Calculated volume per atom and band gap are given for 8 crystals that contain scandium. The calculations used revPBE and were run in Quantum ESPRESSO. Unlike the other columns, the mean atomic mass is obtained from the formula and not computed.

| crystal | mean atomic mass (u) | volume per atom (Å³) | band gap (eV) |
|---|---|---|---|
| ScAl2N3 (P3m1) | 23.49 | 12.080 | 2.99 |
| ScGaO3 (R3c) | 32.54 | 11.130 | 3.61 |
| ScSnSe2I (I-4m2) | 89.70 | 35.315 | 0.81 |
| ScGa2InO6 (Cm) | 39.52 | 12.644 | 1.96 |
| ScAl2GaN4 (P-42m) | 28.08 | 12.030 | 2.85 |
| ScAl5N6 (R32) | 21.99 | 10.675 | 2.78 |
| ScMn4Al8 (I4/mmm) | 36.97 | 14.397 | 0.00 |
| Sc6SiSnB (P-6) | 47.48 | 20.565 | 0.00 |

The mean atomic mass and the volume per atom broadly rise together: a higher mean atomic mass usually comes with a larger volume per atom. The tendency does not hold for ScGaO3 compared with ScAl2N3. With a higher mean atomic mass (32.54 u, against 23.49 u for ScAl2N3), ScGaO3 has a smaller volume per atom, 11.130 Å³ against 12.080 Å³. The largest volume per atom in the table belongs to ScSnSe2I (35.315 Å³), the smallest to ScAl5N6 (10.675 Å³). Averaged over the 4 crystals that contain aluminium, the volume per atom is 12.296 Å³, against 19.913 Å³ for the remaining crystals.